# Results for crystals that contain germanium: transverse speed of sound, estimated Vickers hardness, volume per atom and bulk modulus

For 13 crystals that contain germanium, the transverse speed of sound, estimated Vickers hardness, volume per atom and bulk modulus were calculated with PET-OMat-S, using UPET, and are summarised in the table.

| crystal | structure | transverse speed of sound (km/s) | estimated Vickers hardness (GPa) | volume per atom (Å³) | bulk modulus (GPa) |
|---|---|---|---|---|---|
| Si4Ge5Sn | R3m | 3.22 | 6.59 | 23.4 | 64 |
| GeSn3C2 | Cm | 2.75 | 7.11 | 20.2 | 79 |
| Ge3C | R3m | 2.92 | 6.97 | 17.6 | 82 |
| Si14GeC | P-4m2 | 4.86 | 9.30 | 19.0 | 91 |
| Si8GeSn3 | P1 | 3.39 | 6.55 | 24.0 | 67 |
| Si3Ge | P-4m2 | 4.31 | 8.64 | 21.1 | 80 |
| SiGe | P3m1 | 3.72 | 7.97 | 22.0 | 71 |
| Si8Ge3C5 | Cm | 4.76 | 12.87 | 13.9 | 128 |
| Si3Ge | Cmcm | 4.30 | 8.60 | 21.1 | 80 |
| SiGe | I2_12_12_1 | 3.71 | 7.91 | 21.9 | 72 |
| SiGe8SnC2 | Cm | 3.02 | 7.09 | 20.1 | 71 |
| Si7Ge8C | Cm | 3.61 | 7.90 | 20.4 | 77 |
| Ge5Sn2C | R3m | 2.61 | 5.59 | 23.4 | 59 |

Crystals with a higher estimated Vickers hardness tend to have a higher transverse speed of sound as well, though not without exceptions. An exception is seen for GeSn3C2 and Si8GeSn3: GeSn3C2 has the higher estimated Vickers hardness of the two (7.11 GPa against 6.55 GPa), yet its transverse speed of sound is lower (2.75 km/s against 3.39 km/s). A mean transverse speed of sound of 3.89 km/s is obtained for the 10 crystals that contain silicon, compared with 2.76 km/s for the rest.